Mean nearest-neighbour distance and surface energy of films with (010) faces

Listed are 11 films with (010) faces. For each, mean nearest-neighbour distance and surface energy were calculated with MACE-MPA-0, using MACE.

```
crystal          crystal structure    film  mean nearest-neighbour distance (Å)  surface energy (J/m²)
Al2GaInSb4(010)                 Cm   4.4 Å                                2.673                    0.4
BaAu2PbO4(010)                C2/m   5.7 Å                                2.095                    0.4
TaNbAs4(010)                    Cm   6.7 Å                                2.547                    1.6
MoP2(010)                   Cmc2_1  22.3 Å                                2.257                    1.3
FeCo(010)                     Cmmm   8.1 Å                                2.425                    2.3
Ga3AlAs4(010)                   Cm   4.1 Å                                2.440                    0.6
IrTe2(010)                    C2/m   6.0 Å                                2.563                    0.8
CoCuAg(010)                 P2_1/m   4.0 Å                                2.447                    1.3
TiO2(010)                     Pbcn   8.2 Å                                1.852                    0.7
Zr2HfN3(010)                  C2/m   9.6 Å                                2.202                    2.5
PtRhO4(010)                   Cmmm  12.9 Å                                1.988                    0.7
```

Surface energy and mean nearest-neighbour distance show no clear relation in this table. Mean surface energy: 0.6 J/m² for the 3 crystals that contain oxygen, 1.4 J/m² for the rest.